# Table: maximum atomic spin moments, crystals of four elements

Table of maximum atomic spin moments, calculated with PBE in GPAW, covering 8 crystals of four elements. The crystal structures used here come from relaxations done with PBEsol. The mean atomic mass needs no calculation beyond the formula.

```
crystal             max. spin moment of an atom (μB)  mean atomic mass (u)
MnTl2GeTe4 (I-42m)                               4.0                130.84
MnGaFeBi (Pmn2_1)                                2.6                 97.37
KCrSb2S7 (C2)                                    2.6                 50.82
NaLiMn4S8 (F-43m)                                2.4                 36.15
CrAl2FeGe2 (P-4m2)                               1.7                 51.18
NaTlNiF4 (I4mm)                                  1.7                 51.72
Sr2ZrRuO6 (I4/m)                                 1.4                 46.35
SrTi2B2O7 (R32)                                  0.8                 26.41
```

Most crystals with a higher mean atomic mass have a larger maximum atomic spin moment too, but the trend is not strict. Against the trend, NaTlNiF4 has a maximum atomic spin moment of 1.7 μB, smaller than the 2.6 μB of KCrSb2S7, even though its mean atomic mass of 51.72 u is higher than the 50.82 u of KCrSb2S7.